The band gaps reported here for 11 crystals of space group R3m are calculated values. I obtained them with G0W0@PBEsol, as implemented in VASP, and list them in the table. For the geometries, I used structures relaxed beforehand with a different method, PBEsol. Unlike the other columns, the mean atomic mass is not a result of the calculations but is fixed by the formula.

```json
[
  {"crystal": "CaMgSO", "band gap (eV)": 3.777, "mean atomic mass (u)": 28},
  {"crystal": "ScGaO3", "band gap (eV)": 3.456, "mean atomic mass (u)": 33},
  {"crystal": "InAlN2", "band gap (eV)": 1.794, "mean atomic mass (u)": 42},
  {"crystal": "ScGaAsP", "band gap (eV)": 1.386, "mean atomic mass (u)": 55},
  {"crystal": "GaInO3", "band gap (eV)": 2.818, "mean atomic mass (u)": 47},
  {"crystal": "GaAlN2", "band gap (eV)": 4.103, "mean atomic mass (u)": 31},
  {"crystal": "Ge3SnTe2Se2", "band gap (eV)": 0.410, "mean atomic mass (u)": 94},
  {"crystal": "AgCNO", "band gap (eV)": 3.501, "mean atomic mass (u)": 37},
  {"crystal": "AlGaSbAs", "band gap (eV)": 1.070, "mean atomic mass (u)": 73},
  {"crystal": "MgSiN2", "band gap (eV)": 3.135, "mean atomic mass (u)": 20},
  {"crystal": "AlGa3SbP3", "band gap (eV)": 0.926, "mean atomic mass (u)": 56}
]
```

The band gap and the mean atomic mass broadly run against each other in this table. A larger band gap usually comes with a lower mean atomic mass. This does not hold for GaAlN2 and MgSiN2. Although GaAlN2 has the larger band gap (4.103 eV against 3.135 eV), its mean atomic mass (31 u) is higher than that of MgSiN2 (20 u). Averaged over the 4 crystals that contain oxygen, the band gap is 3.388 eV. For the other crystals the mean is 1.832 eV.